# Results for point defects in crystals that contain hafnium: maximum shift of a host atom, density of states near the Fermi level and outward shift of the neighbours

This table covers 7 point defects in crystals that contain hafnium. Their maximum shift of a host atom, density of states near the Fermi level and outward shift of the neighbours come from PBE calculations run in Quantum ESPRESSO.

\begin{tabular}{lrrrrr}
\hline
crystal & crystal structure & defect & max. shift of a host atom (Å) & DOS within 0.4 eV of the Fermi level (states/eV per atom) & mean outward shift of neighbours (Å) \\
\hline
Zr4HfN5 & C2/m & Zr vacancy (site 2 of 2), cell of 29 atoms & 0.11 & 0.276 & 0.09 \\
HfTi2MoC4 & P2/m & C vacancy (next to 1 Hf, 2 Mo and 3 Ti), cell of 31 atoms & 0.14 & 0.315 & 0.12 \\
Hf2InC & P6\_3/mmc & C vacancy, cell of 31 atoms & 0.07 & 0.348 & 0.07 \\
HfNbN2 & P-6m2 & N vacancy, cell of 35 atoms & 0.07 & 0.377 & 0.00 \\
Hf3TiN4 & Pm-3m & N vacancy (next to 4 Hf and 2 Ti), cell of 31 atoms & 0.03 & 0.392 & 0.03 \\
HfTiW4 & F-43m & W-on-Hf antisite, cell of 24 atoms & 0.02 & 0.527 & -0.01 \\
Zr4Hf3Sn & Pmm2 & Zr-on-Hf antisite (site 3 of 3), cell of 32 atoms & 0.01 & 1.051 & 0.01 \\
\hline
\end{tabular}

Crystals with a higher density of states near the Fermi level mostly have a smaller maximum shift of a host atom. The C vacancy in HfTi2MoC4 and the Zr vacancy in Zr4HfN5 run against this tendency: the C vacancy in HfTi2MoC4 has the higher density of states near the Fermi level (0.315 states/eV per atom against 0.276 states/eV per atom), yet its maximum shift of a host atom is larger, 0.14 Å against 0.11 Å. Of all entries, the Zr-on-Hf antisite in Zr4Hf3Sn reaches the highest density of states near the Fermi level (1.051 states/eV per atom) and the Zr vacancy in Zr4HfN5 the lowest (0.276 states/eV per atom).